**Formation energy and minimum optical phonon frequency of crystals that contain indium**

This table holds the formation energy and minimum optical phonon frequency that I calculated for 15 crystals that contain indium. The calculations were done with PBE+D3(BJ) in VASP.

\begin{tabular}{lrr}
\hline
crystal & formation energy (eV/atom) & min. optical phonon at Γ (cm⁻¹) \\
\hline
InBSbN (P-6m2) & 0.68 & -163 \\
InBPN (P-6m2) & 0.40 & -138 \\
GaIn3Te4 (P3m1) & -0.26 & 20 \\
GaInTe2 (P-3m1) & -0.26 & 19 \\
GaIn3Te4 (Pm) & -0.27 & 35 \\
NbInP2Br2 (Pm) & -0.39 & 56 \\
InSe (P6\_3/mmc) & -0.48 & 10 \\
InSe (C2/m) & -0.48 & 52 \\
GaIn3Se4 (Pm) & -0.48 & 41 \\
In4Se3S (Pm) & -0.50 & 39 \\
GaInSeS (P-3m1) & -0.54 & 18 \\
GaIn3S4 (Pm) & -0.61 & 50 \\
InAuBr4 (C2/m) & -0.65 & -58 \\
InAgH4O4 (P2/m) & -0.96 & -196 \\
GaInO2 (P-6m2) & -1.26 & 47 \\
\hline
\end{tabular}

- Of all the crystals, NbInP2Br2 has the highest minimum optical phonon frequency, at 56 cm⁻¹, and InAgH4O4 has the lowest, at -196 cm⁻¹.
- The formation energy and the minimum optical phonon frequency do not appear to be related in any clear way here.
- Averaged over the 7 crystals that contain gallium, the minimum optical phonon frequency is 33 cm⁻¹, against -50 cm⁻¹ for the remaining ones.
- The series GaIn3S4 50 cm⁻¹, GaIn3Se4 41 cm⁻¹, GaIn3Te4 (Pm) 35 cm⁻¹ shows the minimum optical phonon frequency falling at each step down the group.

Any frequency below zero in the following table stands for an imaginary phonon mode. When I find one, I conclude that the structure is not stable in this form.